### Density of states near the Fermi level and maximum shift of a host atom for a set of point defects in crystals that contain indium

Calculated with PBE in VASP, the density of states near the Fermi level and maximum shift of a host atom of 11 point defects in crystals that contain indium are summarized in the following table.

```
crystal     crystal structure                                               defect  DOS within 0.4 eV of the Fermi level (states/eV per atom)  max. shift of a host atom (Å)
Al3InCu2                 Fmm2   Cu-on-Al antisite (15-fold site), cell of 36 atoms                                                      0.350                          0.316
InMo6As                  Pm-3                     H interstitial, cell of 33 atoms                                                      0.545                          0.104
GaInSbP                  P3m1                     O interstitial, cell of 37 atoms                                                      0.166                          0.472
LiInMo3O8                P3m1  O vacancy (next to 1 In and 2 Mo), cell of 25 atoms                                                      0.103                          0.383
InN                 rock salt                          N vacancy, cell of 31 atoms                                                      0.088                          0.023
InPt5As                P4/mmm                  In-on-As antisite, cell of 28 atoms                                                      0.306                          0.100
GaInTe2                  P2/m                     O interstitial, cell of 25 atoms                                                      0.407                          0.536
AlInBAs3                 P3m1                  As-on-Al antisite, cell of 24 atoms                                                      0.172                          0.186
GaInSbAs                  R3m                         Ga vacancy, cell of 27 atoms                                                      0.310                          0.356
In2Ag4SnSb               Pmm2                  Ag-on-Sn antisite, cell of 32 atoms                                                      0.366                          0.905
In2PN                     R3m                     H interstitial, cell of 29 atoms                                                      0.102                          0.716
```

- The maximum shift of a host atom and the density of states near the Fermi level do not appear to be related in any systematic way here.
- Of all entries, the Ag-on-Sn antisite in In2Ag4SnSb has the largest maximum shift of a host atom (0.905 Å) and the N vacancy in InN the smallest (0.023 Å).
- Of the crystals in the table, 4 contain arsenic. Their mean maximum shift of a host atom is 0.186 Å, whereas that of the others is 0.479 Å.